Data set on point defects in crystals that contain fluorine: change in volume per atom and distance to the site's neighbours

Calculated values of change in volume per atom and distance to the site's neighbours are given for 15 point defects in crystals that contain fluorine. All calculations were carried out in UPET at the PET-OMat-S+D3(BJ) level.

```
crystal    crystal structure                                                               defect  change in volume (%)  mean distance to neighbours (Å)
MgZnF4                  Cmmm                                           In-doped, cell of 24 atoms                  5.43                             2.24
CsMgF3      cubic perovskite                                                             12.5% In                  3.51                             2.28
PbBrF                 P4/nmm                                            I-doped, cell of 24 atoms                  2.21                             3.52
MgHgF4                  Cmmm   O-doped, −0.8% biaxial strain in the (100) plane, cell of 24 atoms                  0.54                             2.09
CaCdF4                  Pmmn                                           Ag-doped, cell of 24 atoms                  0.32                             2.39
BaSnF4                P4/nmm                                           Bi-doped, cell of 24 atoms                  0.22                             2.27
BaSrF4                  R-3m                                            K-doped, cell of 24 atoms                  0.12                             2.74
BaGeF6                  R-3m  B-doped, +1.6% biaxial strain in the (0001) plane, cell of 32 atoms                 -0.06                             1.91
KNbF6               P4_2/mcm                                           Mo-doped, cell of 32 atoms                 -0.36                             1.91
Na2BrF                P4/mmm                                            S-doped, cell of 32 atoms                 -0.79                             2.64
CuHClF                   R3m   Co-doped, −1% biaxial strain in the (0001) plane, cell of 32 atoms                 -1.20                             2.22
RbKAs2F12                P-1                                           Si-doped, cell of 32 atoms                 -1.20                             1.71
BaSr3F8                Pm-3m                                           Lu-doped, cell of 24 atoms                 -2.04                             2.28
CsKF2                 P4/mmm                                           Sr-doped, cell of 32 atoms                 -2.37                             2.46
NaBiF4                  R-3m                                           Zn-doped, cell of 24 atoms                 -6.68                             2.32
```

The distances to the site's neighbours range from 1.71 Å for Si-doped RbKAs2F12 to 3.52 Å for I-doped PbBrF. No clear relation between distance to the site's neighbours and change in volume per atom is apparent in this table. In-doped MgZnF4 and Lu-doped BaSr3F8 have nearly the same distance to the site's neighbours (2.24 Å and 2.28 Å) but clearly different changes in volume per atom (5.43 % and -2.04 %).